Calculated values: change in volume per atom and distance to the site's neighbours of phosphorus-doped crystals

Below are 13 phosphorus-doped crystals with their change in volume per atom and distance to the site's neighbours. The values come from calculations with r2SCAN, run in the unnamed code.

| crystal | crystal structure | defect | change in volume (%) | mean distance to neighbours (Å) |
|---|---|---|---|---|
| GaCuTeSe | I2_12_12_1 | P-doped, cell of 32 atoms | -0.971 | 2.2847 |
| Si4GeSn | P3m1 | P-doped, cell of 24 atoms | -0.535 | 2.3955 |
| SiGe3 | P2/m | P-doped, cell of 32 atoms | -0.414 | 2.3867 |
| BeCd3S4 | P-43m | P-doped, cell of 32 atoms | 0.149 | 2.1657 |
| Ti5Se4 | I4/m | P-doped, cell of 27 atoms | -0.167 | 2.5106 |
| Zr4HfC2N3 | Cm | P-doped, cell of 30 atoms | 2.869 | 2.4671 |
| Ga6In2Sb3As5 | P3m1 | P-doped, cell of 48 atoms | -0.466 | 2.4460 |
| Y2CS | R-3m | P-doped, cell of 28 atoms | 2.266 | 2.7165 |
| BiVO4 | I4_1/a | P-doped, cell of 24 atoms | 2.054 | 2.5163 |
| Ge | R-3 | P-doped, cell of 32 atoms | 0.021 | 2.4522 |
| SiGe6 | R-3m | P-doped, cell of 42 atoms | 0.052 | 2.3941 |
| Mg2ZnO3 | P-3m1 | P-doped, cell of 54 atoms | 3.980 | 2.3298 |
| GaIn3As4 | R3m | P-doped, cell of 32 atoms | -0.688 | 2.5163 |

The distance to the site's neighbours ranges from 2.1657 Å for P-doped BeCd3S4 to 2.7165 Å for P-doped Y2CS. Knowing the distance to the site's neighbours of a crystal here says little about its change in volume per atom.